**Films that contain hafnium: calculated density of states near the Fermi level and work function**

The density of states near the Fermi level and work function of 10 films that contain hafnium are listed in the table below. All values were calculated at the PBEsol level with CP2K. The atomic positions and cell parameters had been optimized with r2SCAN before these calculations were performed.

```
crystal          crystal structure    film  DOS within 0.2 eV of the Fermi level (states/eV per atom)  work function (eV)
HfVO4(010)                    Cmmm   6.6 Å                                                      0.331                5.25
HfCo4Ge6(001)                I-42m  12.8 Å                                                      0.449                5.05
HfRh3(111)              Cu3Au type  11.2 Å                                                      1.049                4.74
HfTiMo2Si4(100)               C2/m   6.3 Å                                                      0.673                4.24
HfTiSi2(010)                P2_1/m   5.5 Å                                                      0.499                4.03
HfNi2Sb(10-10)            P6_3/mmc   3.6 Å                                                      1.048                3.88
HfTaC2(11-20)                 R-3m   6.4 Å                                                      0.402                3.85
Hf2NbVN4(010)                   Cm   7.8 Å                                                      0.430                3.61
SrHf5(110)                    P2/m   8.3 Å                                                      1.361                3.02
Zr2HfN3(010)                  Immm   4.5 Å                                                      0.383                2.61
```

Of all entries, SrHf5(110) shows the highest density of states near the Fermi level (1.361 states/eV per atom) and HfVO4(010) the lowest (0.331 states/eV per atom). When the density of states near the Fermi level is compared with the work function, no clear pattern emerges. For HfNi2Sb(10-10) and HfTaC2(11-20), the work function is practically identical, at 3.88 eV and 3.85 eV, whereas the density of states near the Fermi level differs markedly, at 1.048 states/eV per atom and 0.402 states/eV per atom.